**Computed degree of spin polarisation near the Fermi level, density of states near the Fermi level and maximum atomic spin moment of crystals that contain gold**

For 13 crystals that contain gold, the table gives the degree of spin polarisation near the Fermi level, density of states near the Fermi level and maximum atomic spin moment calculated with PBEsol in SIESTA. No calculation is involved in the mean atomic mass, which is taken from the formula.

```
crystal      structure  mean atomic mass (u)  degree of spin polarisation (%)  DOS within 0.2 eV of the Fermi level (states/eV per atom)  max. spin moment of an atom (μB)
CoAuPb4           I422                 180.8                               45                                                        0.8                             1.460
Co3Au3Ru2         P4mm                 121.2                               30                                                        1.2                             1.770
CrAu7            Fm-3m                 178.8                               21                                                        0.3                             3.800
Fe2CoAu           Pmmm                  91.9                               54                                                        0.7                             2.634
MnZn2Au         P4/mmm                  95.7                               38                                                        0.4                             2.839
Ni3Au             Pmmm                  93.3                               74                                                        1.4                             0.600
In2CoAu           P3m1                 121.4                               65                                                        0.9                             1.329
CoAu2Pd3Sn2       Pmm2                 126.2                               41                                                        0.7                             1.465
InCoAu        P6_3/mmc                 123.6                               49                                                        1.0                             0.812
InCoAu2           P3m1                 141.9                               67                                                        0.9                             1.496
Co2AuSn         P4/mmm                 108.4                               68                                                        0.9                             0.634
NiAu           WC type                 127.8                               67                                                        1.4                             0.397
Zn2CrAu         P4/mmm                  94.9                               11                                                        0.4                             3.331
```

Maximum atomic spin moment ranges from 0.397 μB for NiAu to 3.800 μB for CrAu7. In most cases, the crystals whose maximum atomic spin moment is larger have a lower density of states near the Fermi level. Co3Au3Ru2 and CoAuPb4 go against this tendency. The maximum atomic spin moment of Co3Au3Ru2 is larger (1.770 μB against 1.460 μB), but its density of states near the Fermi level is higher (1.2 states/eV per atom against 0.8 states/eV per atom).